For 16 crystals of space group I-42d, the table gives the minimum direct gaps. These are calculated values, obtained with r2SCAN in VASP. The crystal structures were relaxed beforehand with PBEsol, a different method from the one used for the values here. The mean atomic mass is not a calculated result. It follows directly from the chemical formula.

| crystal | minimum direct gap (eV) | mean atomic mass (u) |
|---|---|---|
| ZnSnSb2 | 0.2 | 106.90 |
| ZnSnAs2 | 0.3 | 83.48 |
| CuInS2 | 0.4 | 60.62 |
| GaAgSe2 | 0.7 | 83.88 |
| GaAgTe2 | 0.7 | 108.20 |
| ZnSnP2 | 1.3 | 61.51 |
| CuBTe2 | 1.4 | 82.39 |
| MgSiAs2 | 1.5 | 50.56 |
| AgGaS2 | 1.5 | 60.43 |
| SiTe2 | 1.6 | 94.43 |
| Al2AsP | 1.8 | 39.96 |
| CuBS2 | 2.0 | 34.62 |
| GeSe2 | 2.1 | 76.86 |
| SnO2 | 2.8 | 50.24 |
| GeS2 | 3.1 | 45.58 |
| GaAlN2 | 3.4 | 31.18 |

Looking down the table, you will see that a lower mean atomic mass mostly comes with a larger minimum direct gap, although not in every case. SiTe2 runs against this trend. Its minimum direct gap is larger than that of CuInS2 (1.6 eV against 0.4 eV), yet its mean atomic mass is higher (94.43 u against 60.62 u). Likewise, GeSe2 has a larger minimum direct gap than MgSiAs2 (2.1 eV and 1.5 eV), while its mean atomic mass of 76.86 u is higher than the 50.56 u found for MgSiAs2. The series ZnSnP2 1.3 eV, ZnSnAs2 0.3 eV, ZnSnSb2 0.2 eV replaces one element by the next one down its group each time. The minimum direct gap decreases at each step. At 3.4 eV, GaAlN2 tops the table in minimum direct gap, while ZnSnSb2 sits at the bottom with 0.2 eV. Among these crystals, 3 contain zinc. Their mean minimum direct gap is 0.6 eV, while the rest have a mean minimum direct gap of 1.8 eV.